# Computed density and lattice parameter a for a set of crystals of space group P6_3/mmc that contain carbon

For 8 crystals of space group P6_3/mmc that contain carbon, the density and lattice parameter a given below were obtained from PBE calculations performed with the unnamed plane-wave code. Only the mean atomic mass is taken directly from the formula rather than from the calculations.

| crystal | density (g/cm³) | a (Å) | mean atomic mass (u) |
|---|---|---|---|
| TaC | 12.2 | 3.714 | 96 |
| Nb3AlC2 | 6.7 | 3.124 | 55 |
| C | 3.5 | 2.512 | 12 |
| Nb2SnC | 8.2 | 3.268 | 79 |
| Ti3C2 | 4.5 | 3.072 | 34 |
| Zr2SnC | 7.2 | 3.380 | 78 |
| Ti2SnC | 6.2 | 3.177 | 57 |
| ScAl3C3 | 3.3 | 3.361 | 23 |

There is a tendency for the mean atomic mass to increase along with the lattice parameter a: crystals with a larger lattice parameter a mostly have a higher mean atomic mass. One departure from the trend involves ScAl3C3 and Nb3AlC2: ScAl3C3 has the larger lattice parameter a of the two (3.361 Å versus 3.124 Å) but the lower mean atomic mass (23 u versus 55 u). Comparable values of the lattice parameter a (3.380 Å for Zr2SnC, 3.361 Å for ScAl3C3) are accompanied by distinctly different values of the mean atomic mass (78 u and 23 u).